Here you find 9 crystals of space group R-3m that contain bismuth, each with its formation energy, band gap, density and mean nearest-neighbour distance. These numbers come from PBEsol calculations run in GPAW. As a rule, band gaps from PBEsol are smaller than those found by measurement.

\begin{tabular}{lrrrr}
\hline
crystal & formation energy (eV/atom) & band gap (eV) & density (g/cm³) & mean nearest-neighbour distance (Å) \\
\hline
CsBiS2 & -0.82 & 1.18 & 5.68 & 2.99 \\
KBiS2 & -0.84 & 1.37 & 4.88 & 2.91 \\
NaBiS2 & -0.78 & 1.36 & 5.25 & 2.84 \\
RbBiS2 & -0.82 & 1.28 & 5.31 & 2.95 \\
Pd3Bi2S2 & -0.34 & 0.00 & 9.41 & 2.49 \\
Li4GaIn2Bi & -0.31 & 0.00 & 5.85 & 2.82 \\
Ag2Bi & 0.16 & 0.00 & 10.95 & 2.88 \\
SnBi3 & 0.03 & 0.00 & 9.74 & 3.13 \\
CsBiTe2 & -0.61 & 1.01 & 6.26 & 3.30 \\
\hline
\end{tabular}

Stepping down the group in NaBiS2 1.36 eV, KBiS2 1.37 eV, RbBiS2 1.28 eV, CsBiS2 1.18 eV, the band gap goes up at some steps and down at others. In most cases, the crystal with the larger band gap has the lower density. CsBiTe2 and Li4GaIn2Bi go against this tendency. With a band gap of 1.01 eV, CsBiTe2 is above Li4GaIn2Bi (0.00 eV), while the density of CsBiTe2, 6.26 g/cm³, is higher than that of Li4GaIn2Bi, 5.85 g/cm³. If you take only the 5 crystals that contain sulfur, the mean band gap is 1.04 eV, compared with 0.25 eV for the rest.